Table of crystals that contain sodium with elastic constant C13 and mean nearest-neighbour distance

The table lists the elastic constant C13 and mean nearest-neighbour distance of 6 crystals that contain sodium. All values were calculated with r2SCAN in GPAW.

\begin{tabular}{lrrr}
\hline
crystal & structure & C13 (GPa) & mean nearest-neighbour distance (Å) \\
\hline
NaCuS & P4/nmm & 36.86 & 2.58 \\
NaGaSe2 & I-42d & 27.93 & 2.53 \\
NaAu3Se2 & P-3m1 & 14.59 & 2.66 \\
NaGaS2 & I-42d & 33.89 & 2.41 \\
NaAuSe & P6\_3/mmc & 14.25 & 2.80 \\
NaLiS & P6\_3/mmc & 19.48 & 2.58 \\
\hline
\end{tabular}

No crystal in the table has a mean nearest-neighbour distance above that of NaAuSe, which is 2.80 Å. No crystal has one below that of NaGaS2, which is 2.41 Å. Compare the elastic constant C13 with the mean nearest-neighbour distance. Where the elastic constant C13 is higher, the mean nearest-neighbour distance tends to be smaller. Compare NaCuS with NaGaSe2. NaCuS has an elastic constant C13 of 36.86 GPa, NaGaSe2 one of 27.93 GPa. Still, NaCuS has a larger mean nearest-neighbour distance, with 2.58 Å against 2.53 Å.